# A survey of density, volume per atom and maximum zone-centre phonon frequency without LO shift in crystals of space group Amm2

For 11 crystals of space group Amm2 we collect here the density, volume per atom and maximum zone-centre phonon frequency without LO shift, obtained from calculations with CHGNet 0.3.0 in the chgnet package. The mean atomic mass is not a result of the calculations. It follows directly from the chemical formula.

| crystal | density (g/cm³) | volume per atom (Å³) | max. phonon at Γ, no LO shift (cm⁻¹) | mean atomic mass (u) |
|---|---|---|---|---|
| LaLu2AlO6 | 7.87 | 12.91 | 614.57 | 61.2 |
| LaLu2FeO6 | 7.98 | 13.33 | 563.41 | 64.1 |
| IrWO5 | 7.88 | 13.73 | 825.87 | 65.2 |
| TaVP2O10 | 3.92 | 13.75 | 1212.02 | 32.4 |
| TaWO5 | 7.44 | 14.18 | 787.76 | 63.5 |
| NbWO5 | 5.92 | 14.30 | 694.82 | 51.0 |
| SnPbO3 | 8.65 | 14.35 | 541.86 | 74.8 |
| ZrGeO3 | 4.75 | 14.80 | 600.88 | 42.4 |
| CaVSeO2 | 4.10 | 16.38 | 491.73 | 40.4 |
| Si7Ge | 2.68 | 20.84 | 396.01 | 33.7 |
| Si7Sn | 2.95 | 22.22 | 372.77 | 39.4 |

In this set, no crystal exceeds Si7Sn in volume per atom (22.22 Å³), and none falls below LaLu2AlO6 (12.91 Å³). As a rule, crystals with a higher maximum zone-centre phonon frequency without LO shift tend to have a smaller volume per atom, though the tendency is not strict. Compare TaVP2O10 with LaLu2AlO6. Although TaVP2O10 has the higher maximum zone-centre phonon frequency without LO shift (1212.02 cm⁻¹ versus 614.57 cm⁻¹), its volume per atom of 13.75 Å³ is larger than that of LaLu2AlO6, which is 12.91 Å³.